Table of elastic constant C13 and shear modulus for crystals of space group R-3m

This page collects 14 crystals of space group R-3m together with their elastic constant C13 and shear modulus, which we calculated with PET-OMAD-S using UPET 0.3.1.

```
crystal,C13 (GPa),shear modulus (GPa)
ZrSn3S8,17.01,28
KLaTe2,18.05,11
ZrSn3Te8,20.43,11
Ge3SnSe2S6,21.64,31
Mg4TlSb,25.39,26
SrNiF6,38.37,25
Ni3Pb2O2,39.34,35
CaMgO2,67.38,84
Lu4Ag2AuPt,69.29,35
Al4AuPd,77.27,38
Al2Cu5Rh,83.05,33
YSc4N5,88.38,155
Nb2WMo2,178.53,76
VMoC2,225.10,151
```

As a rule of thumb for this table, a higher shear modulus goes along with a higher elastic constant C13, though not in every case. CaMgO2 and Al2Cu5Rh break the pattern: CaMgO2 has the higher shear modulus of the two (84 GPa versus 33 GPa), and still its elastic constant C13 (67.38 GPa) is lower than that of Al2Cu5Rh (83.05 GPa).